The table below lists the volume per atom, density and band gap of 9 crystals of space group Fd-3m, calculated with PBEsol in Quantum ESPRESSO.

| crystal | volume per atom (Å³) | density (g/cm³) | band gap (eV) |
|---|---|---|---|
| Si3N4 | 8.298 | 4.01 | 3.28 |
| LiGa | 14.515 | 4.39 | 0.00 |
| NaSn2 | 29.109 | 4.95 | 0.00 |
| MgCd | 20.623 | 5.50 | 0.00 |
| Zr3N4 | 13.374 | 5.85 | 0.50 |
| Ge3N4 | 9.965 | 6.52 | 2.11 |
| Sn3N4 | 13.200 | 7.41 | 0.49 |
| Ta2Sn2O7 | 13.559 | 7.92 | 1.49 |
| NbW | 16.391 | 14.02 | 0.00 |

Along the series Si3N4 3.28 eV, Ge3N4 2.11 eV, Sn3N4 0.49 eV, in which a single element is replaced by the next one down its group, the band gap falls at each step. In general, the band gap is smaller where the volume per atom is larger. The trend does not hold for all pairs. The volume per atom of Ta2Sn2O7 is larger than that of Sn3N4 (13.559 Å³ against 13.200 Å³), but its band gap is larger (1.49 eV against 0.49 eV).